Computed minimum direct gaps of selected crystals that contain oxygen

Calculations with LAK in VASP supplied the minimum direct gaps shown below for 15 crystals that contain oxygen. All structures used here had first been relaxed with LDA. The column of mean atomic mass is fixed by the formula of each crystal and is not a computed result.

| crystal | minimum direct gap (eV) | mean atomic mass (u) |
|---|---|---|
| Sr2HfTiO6 (Amm2) | 3.5 | 50 |
| HfSnO4 (Cmmm) | 3.5 | 60 |
| Ta3VO10 (Pm) | 2.0 | 54 |
| SrCaZr2O6 (Imm2) | 4.5 | 41 |
| ZrO2 (P2_1/c) | 4.4 | 41 |
| Sr2ZrHfO6 (Amm2) | 4.7 | 54 |
| Ca2LiLaTi4O12 (I4/mmm) | 2.7 | 30 |
| BaSrZrTiO6 (Pmmm) | 3.1 | 46 |
| ScVPb2O6 (Amm2) | 2.4 | 61 |
| KLaSn2O6 (P4/mmm) | 3.5 | 51 |
| AlIn3O6 (R3) | 3.0 | 47 |
| Sr2HfPbO6 (Fm-3m) | 3.8 | 66 |
| ScIn3O6 (R3) | 3.4 | 49 |
| VAlPb2O6 (Amm2) | 1.4 | 59 |
| Nb2O5 (I4/mmm) | 1.6 | 38 |

Sorting the crystals by mean atomic mass leaves the minimum direct gap without any clear pattern. Of the crystals listed, Sr2ZrHfO6 has the largest minimum direct gap, at 4.7 eV, and VAlPb2O6 the smallest, at 1.4 eV. With a mean atomic mass of 60 u, HfSnO4 nearly matches VAlPb2O6 (59 u). Its minimum direct gap of 3.5 eV, however, is clearly different from the 1.4 eV of VAlPb2O6. Among the entries, 3 crystals contain vanadium. Their mean minimum direct gap is 1.9 eV, while that of the others is 3.5 eV.